We calculate the minimum direct gap and mean nearest-neighbour distance of 15 single layers. We use PBEsol+D3 and run the calculations in SIESTA. The table below shows the results.

| crystal | minimum direct gap (eV) | mean nearest-neighbour distance (Å) |
|---|---|---|
| ZnBi2Se4 | 1.23 | 2.771 |
| GaSe | 2.33 | 2.448 |
| CdF2 | 3.91 | 2.254 |
| CuCl | 1.63 | 2.332 |
| Bi2Te3 | 1.29 | 3.089 |
| In4Se3S | 1.92 | 2.607 |
| Ga2TeSe | 1.40 | 2.500 |
| SrPbPBr | 1.53 | 2.892 |
| Ga4SeS3 | 2.63 | 2.361 |
| CdCl2 | 4.21 | 2.632 |
| CuBr | 1.98 | 2.486 |
| Bi2Sb2Te3Se3 | 1.14 | 2.907 |
| BiSbSe3 | 1.14 | 2.864 |
| CuI | 2.49 | 2.606 |
| GaInTe2 | 1.47 | 2.679 |

As a rule, a larger mean nearest-neighbour distance comes with a smaller minimum direct gap. The rule is a tendency, not a law. CuCl has a mean nearest-neighbour distance of 2.332 Å and a minimum direct gap of 1.63 eV. CdCl2 has a larger mean nearest-neighbour distance, 2.632 Å. Its minimum direct gap, 4.21 eV, is nonetheless larger. This pair goes against the trend.